Crystals that contain ruthenium: maximum zone-centre phonon frequency without LO shift and density

Below are the maximum zone-centre phonon frequency without LO shift and density of 13 crystals that contain ruthenium, as calculated using r2SCAN in the unnamed plane-wave code.

```
crystal,structure,"max. phonon at Γ, no LO shift (cm⁻¹)",density (g/cm³)
Ta3Ru2W,P4/mmm,206,15.97
RhRu3,P-6m2,265,12.44
AgRu,R-3m,217,11.42
Co2RuMo,P4/mmm,239,10.72
NiCuRu,P3m1,273,10.27
Nb2Ru,I4/mmm,258,9.60
RuMo3N4,P-6m2,603,9.16
RuSi,CsCl type,230,8.68
RuSi,Pnma,428,7.99
SrRu2As2,I4/mmm,279,7.35
TiAlRu,I4mm,391,6.63
Ti2AlRu,P4/mmm,329,6.14
Co2RuSi6,P-3m1,395,5.39
```

There is a general tendency for the density to be lower where the maximum zone-centre phonon frequency without LO shift is higher. Compare RuMo3N4 with Ti2AlRu: maximum zone-centre phonon frequency without LO shift 603 cm⁻¹ against 329 cm⁻¹, density 9.16 g/cm³ against 6.14 g/cm³. Here the higher maximum zone-centre phonon frequency without LO shift comes with a higher density, contrary to the tendency. For the 3 entries that contain silicon, the mean density is 7.35 g/cm³. The remaining entries have a mean of 9.97 g/cm³.